# Crystals of three elements and their volume per atom, basal-plane phonon-limited hole mobility at 300 K and band gap

For 8 crystals of three elements, we calculated the volume per atom, basal-plane phonon-limited hole mobility at 300 K and band gap with r2SCAN, running VASP. Here is what came out. Mobilities combine HSE06 bands (VASP) with GGA electron–phonon couplings (Quantum ESPRESSO).

```json
[
  {"crystal": "AlAgS2 (R-3m)", "volume per atom (Å³)": 19.6, "basal-plane phonon-limited hole mobility at 300 K (cm²/(V s))": 40, "band gap (eV)": 2.1},
  {"crystal": "NaScS2 (R-3m)", "volume per atom (Å³)": 20.1, "basal-plane phonon-limited hole mobility at 300 K (cm²/(V s))": 46, "band gap (eV)": 2.1},
  {"crystal": "AlAuS2 (R-3m)", "volume per atom (Å³)": 19.3, "basal-plane phonon-limited hole mobility at 300 K (cm²/(V s))": 47, "band gap (eV)": 2.0},
  {"crystal": "InAuS2 (R-3m)", "volume per atom (Å³)": 23.8, "basal-plane phonon-limited hole mobility at 300 K (cm²/(V s))": 22, "band gap (eV)": 1.3},
  {"crystal": "Sc3GaN4 (R-3m)", "volume per atom (Å³)": 10.9, "basal-plane phonon-limited hole mobility at 300 K (cm²/(V s))": 118, "band gap (eV)": 0.9},
  {"crystal": "ZnBeS2 (I-42d)", "volume per atom (Å³)": 16.8, "basal-plane phonon-limited hole mobility at 300 K (cm²/(V s))": 52, "band gap (eV)": 3.6},
  {"crystal": "GaAuS2 (R-3m)", "volume per atom (Å³)": 20.1, "basal-plane phonon-limited hole mobility at 300 K (cm²/(V s))": 44, "band gap (eV)": 1.0},
  {"crystal": "ScAl3N4 (P3m1)", "volume per atom (Å³)": 11.4, "basal-plane phonon-limited hole mobility at 300 K (cm²/(V s))": 46, "band gap (eV)": 3.4}
]
```

None of the other crystals reaches the basal-plane phonon-limited hole mobility at 300 K of Sc3GaN4, which is 118 cm²/(V s), and none goes below that of InAuS2, which is 22 cm²/(V s). On the whole, the volume per atom goes down as the basal-plane phonon-limited hole mobility at 300 K goes up, although some crystals may not fit the trend. NaScS2 and AlAgS2 go against this. The basal-plane phonon-limited hole mobility at 300 K of NaScS2 is higher (46 cm²/(V s) versus 40 cm²/(V s)), but its volume per atom, 20.1 Å³, is larger than the 19.6 Å³ of AlAgS2.